For 10 zirconium vacancies, the table gives the defect formation energy, outward shift of the neighbours and maximum shift of a host atom as calculated with MACE-MPA-0 in MACE.

| crystal | crystal structure | defect | defect formation energy (eV) | mean outward shift of neighbours (Å) | max. shift of a host atom (Å) |
|---|---|---|---|---|---|
| Zr | hcp | Zr vacancy, cell of 35 atoms | 2.29 | -0.002 | 0.045 |
| ZrCo2Si2 | I4/mmm | Zr vacancy, cell of 24 atoms | 4.15 | -0.001 | 0.046 |
| ZrHf3CN3 | Pmm2 | Zr vacancy, cell of 31 atoms | 3.58 | 0.038 | 0.065 |
| Zr2CO | P4/mmm | Zr vacancy (next to 4 C and 2 O), cell of 31 atoms | 3.67 | 0.051 | 0.086 |
| ZrHfC2 | P4/mmm | Zr vacancy, cell of 31 atoms | 7.99 | 0.085 | 0.091 |
| ZrC | rock salt | Zr vacancy, cell of 31 atoms | 6.40 | 0.099 | 0.099 |
| Zr2CN | P-3m1 | Zr vacancy (next to 6 C), cell of 35 atoms | 7.45 | 0.122 | 0.126 |
| Zr10Al6O | P-31m | Zr vacancy (site 3 of 3), cell of 33 atoms | 2.34 | -0.130 | 0.169 |
| ZrP2 | Pnma | Zr vacancy, cell of 23 atoms | 1.75 | -0.066 | 0.231 |
| ZrO2 | Pca2_1 | Zr vacancy, cell of 23 atoms | 4.52 | 0.232 | 0.716 |

- Of the crystals in the table, the Zr vacancy in ZrO2 has the largest maximum shift of a host atom, 0.716 Å, and the Zr vacancy in Zr the smallest maximum shift of a host atom, 0.045 Å.
- The outward shift of the neighbours does not follow the maximum shift of a host atom in any recognisable way within this table.
- Among the crystals, 3 contain oxygen. Their maximum shifts of a host atom average 0.324 Å, those of the others 0.100 Å.

All defects are taken as neutral. Their energies are given for atoms exchanged with the pure elements.